This table holds calculated minimum direct gap, ionisation energy and electron affinity for 12 films that contain oxygen. The method is MS2, and the program is VASP 6.6.1. All crystal structures had first been relaxed with PBE.

\begin{tabular}{lrrrrr}
\hline
crystal & crystal structure & film & minimum direct gap (eV) & ionisation energy (eV) & electron affinity (eV) \\
\hline
SiO2(100) & rutile & 10.6 Å & 5.053 & 8.9 & 3.85 \\
CaMoO4(001) & I4\_1/a & 5.8 Å & 3.801 & 7.6 & 3.81 \\
SiGeO4(010) & P2\_12\_12 & 7.0 Å & 3.078 & 7.4 & 4.36 \\
NaTaO3(100) & Cmcm & 14.4 Å & 3.848 & 7.4 & 3.52 \\
Al2O3(100) & C2/m & 17.4 Å & 4.852 & 7.0 & 2.37 \\
Si2N2O(010) & Cmc2\_1 & 11.1 Å & 3.519 & 6.7 & 3.28 \\
ScAlO3(001) & Pnma & 7.5 Å & 3.898 & 6.6 & 2.69 \\
AlBiO3(11-20) & R3c & 10.8 Å & 2.489 & 5.8 & 3.40 \\
MgO(110) & rock salt & 9.0 Å & 2.226 & 4.8 & 2.54 \\
YScO3(11-20) & P3m1 & 7.1 Å & 3.370 & 4.6 & 1.45 \\
BaO2(001) & I4/mmm & 10.4 Å & 2.792 & 4.6 & 1.77 \\
Ba2HfO4(001) & I4/mmm & 20.4 Å & 3.119 & 3.7 & 0.72 \\
\hline
\end{tabular}

Of all entries, SiO2(100) has the highest ionisation energy (8.9 eV) and Ba2HfO4(001) the lowest (3.7 eV). As ionisation energy rises, electron affinity mostly rises too. Al2O3(100) and AlBiO3(11-20) break the pattern. The ionisation energy of Al2O3(100) is higher (7.0 eV against 5.8 eV), but its electron affinity is smaller (2.37 eV against 3.40 eV). The 3 entries that contain silicon average 7.7 eV in ionisation energy, against 5.8 eV for all other entries.